For 9 crystals of four elements, the density, formation energy and minimum optical phonon frequency were calculated with MACE-MPA-0 in MACE and are given below.

| crystal | density (g/cm³) | formation energy (eV/atom) | min. optical phonon at Γ (cm⁻¹) |
|---|---|---|---|
| SrHf2PbO6 (I4mm) | 8.60 | -3.1278 | -110.89 |
| LaNiIrAs2 (P4/nmm) | 9.74 | -0.8306 | -48.36 |
| HfNbSn2O6 (Fm-3m) | 7.16 | -2.2665 | -136.88 |
| Cd2CuSnO4 (Pmm2) | 6.40 | -1.0125 | 42.88 |
| MgSnSeC (R3m) | 4.41 | 0.2777 | 90.33 |
| Si2GeSnSe8 (Pmmm) | 5.03 | -0.0401 | -74.48 |
| Ti2FeSnC (P4/mmm) | 6.87 | -0.4174 | -68.03 |
| Co2Cu3AgSn2 (Amm2) | 9.30 | 0.1170 | 39.60 |
| Sr2ZrHfO6 (I4/m) | 6.33 | -3.4719 | -84.95 |

A higher formation energy mostly goes with a higher minimum optical phonon frequency. Si2GeSnSe8 and Cd2CuSnO4 do not follow this: Si2GeSnSe8 has the higher formation energy (-0.0401 eV/atom against -1.0125 eV/atom), but its minimum optical phonon frequency is lower (-74.48 cm⁻¹ against 42.88 cm⁻¹). Splitting the table into the 3 crystals that contain hafnium and the rest gives mean minimum optical phonon frequencies of -110.91 cm⁻¹ and -3.01 cm⁻¹. The minimum optical phonon frequency ranges from -136.88 cm⁻¹ for HfNbSn2O6 to 90.33 cm⁻¹ for MgSnSeC. Negative entries in the phonon table denote imaginary frequencies. They indicate that the structure is not stable in this form.